**Net spin moment per atom and density for crystals that contain niobium**

Below are the net spin moment per atom and density of 9 crystals that contain niobium. All values were calculated at the PBEsol level with VASP.

| crystal | structure | net moment per atom (μB) | density (g/cm³) |
|---|---|---|---|
| Nb2Mn2O7 | C2/m | 0.909 | 4.5 |
| TiNb2VO8 | Cm | 0.178 | 4.6 |
| NbVO4 | I4_1md | 0.333 | 5.3 |
| NbCrSe4 | Cmmm | 0.438 | 6.0 |
| Ba2NbFeO6 | I4/mmm | 0.486 | 6.6 |
| NbVTe4 | Cmmm | 0.101 | 6.9 |
| HfNbVIrO8 | Pmmm | 0.101 | 8.0 |
| TiNb3Co8 | P3m1 | 0.273 | 9.1 |
| TaNb2AlCo8 | R3m | 0.002 | 10.0 |

At the upper end of the net spin moment per atom values is Nb2Mn2O7 with 0.909 μB. At the lower end is TaNb2AlCo8 with 0.002 μB. The density and the net spin moment per atom broadly move in opposite directions. Crystals with a higher density mostly have a smaller net spin moment per atom. An exception is Ba2NbFeO6: its density (6.6 g/cm³) is higher than that of TiNb2VO8 (4.6 g/cm³), yet its net spin moment per atom (0.486 μB) is larger than that of TiNb2VO8 (0.178 μB). The 4 crystals that contain vanadium have a mean net spin moment per atom of 0.178 μB, against 0.422 μB for the others.